### Point defects in crystals that contain platinum and their calculated density of states near the Fermi level, distance to the site's neighbours and substitution energy

The density of states near the Fermi level, distance to the site's neighbours and substitution energy of 15 point defects in crystals that contain platinum are listed in the table below. All values were calculated at the PBE+D3(BJ) level with VASP.

| crystal | crystal structure | defect | DOS within 0.4 eV of the Fermi level (states/eV per atom) | mean distance to neighbours (Å) | substitution energy (eV) |
|---|---|---|---|---|---|
| TiPtTe3S | Pm | Sb-doped, cell of 24 atoms | 0.29 | 2.7535 | 0.21 |
| PtRhO4 | P3m1 | F-doped, cell of 24 atoms | 0.52 | 2.2163 | 0.49 |
| Pt2SnSe6 | P-3m1 | Sb-doped, cell of 36 atoms | 0.25 | 2.6423 | 0.19 |
| PtTeSe | P3m1 | Br-doped, cell of 27 atoms | 0.36 | 2.7237 | 0.34 |
| Zr2Pt3Se8S2 | P-3m1 | P-doped, cell of 45 atoms | 0.19 | 2.5610 | 1.84 |
| PtTeS | P-3m1 | Bi-doped, cell of 24 atoms | 0.43 | 2.7767 | 0.17 |
| PtSe2 | CdI2 type | Cl-doped, cell of 27 atoms | 0.30 | 2.5928 | 0.46 |
| TaPtSeS3 | P3m1 | Cl-doped, cell of 24 atoms | 0.41 | 2.5216 | 0.76 |
| Pt2TeSeS2 | P3m1 | P-doped, cell of 24 atoms | 0.26 | 2.4574 | 0.18 |
| PtSnSe3S | P3m1 | N-doped, cell of 24 atoms | 0.18 | 2.2008 | 2.42 |
| Pt3Te2Se4 | P3m1 | I-doped, cell of 36 atoms | 0.34 | 2.7155 | 0.55 |
| Pt4Te3Se3S2 | P3m1 | P-doped, cell of 36 atoms | 0.30 | 2.3743 | -0.17 |
| Pt3Te4 | R-3m | P-doped, cell of 28 atoms | 0.36 | 2.4508 | 0.73 |
| Pt4Te3Se5 | P3m1 | Bi-doped, cell of 36 atoms | 0.35 | 2.7374 | 0.24 |
| HfPt2Te5Se | P3m1 | Bi-doped, cell of 36 atoms | 0.33 | 2.7807 | 0.12 |

Within this set, the distance to the site's neighbours and the density of states near the Fermi level appear to be unrelated. All defects are neutral, and their energies refer to atoms exchanged with the pure elements.